**Calculated lattice parameter c, Poisson's ratio and Fermi velocity for crystals of space group P4/mmm**

Each row is one of 7 crystals of space group P4/mmm. The columns give the lattice parameter c, Poisson's ratio and Fermi velocity. These are calculated values (LDA, Quantum ESPRESSO).

```
crystal	c (Å)	Poisson's ratio	mean Fermi velocity (×10⁵ m/s)
Hf2CN	4.52	0.20	9.1
Ti2CN	4.22	0.20	6.1
Ti2PtW	3.17	0.33	4.0
TiAlN2	4.17	0.21	6.7
Ta2PtW	3.37	0.36	4.1
Zr2CN	4.58	0.21	8.0
PtWMo2	3.94	0.31	6.2
```

Compare the lattice parameter c and Poisson's ratio columns. Mostly, where the lattice parameter c is larger, the Poisson's ratio is lower. Take Zr2CN and Ti2CN. The lattice parameter c of Zr2CN is larger (4.58 Å vs. 4.22 Å), but its Poisson's ratio is higher (0.21 vs. 0.20). This goes against the trend. Going down a group gives this series: Ti2CN 0.20, Zr2CN 0.21, Hf2CN 0.20. The Poisson's ratio shows no steady rise or fall.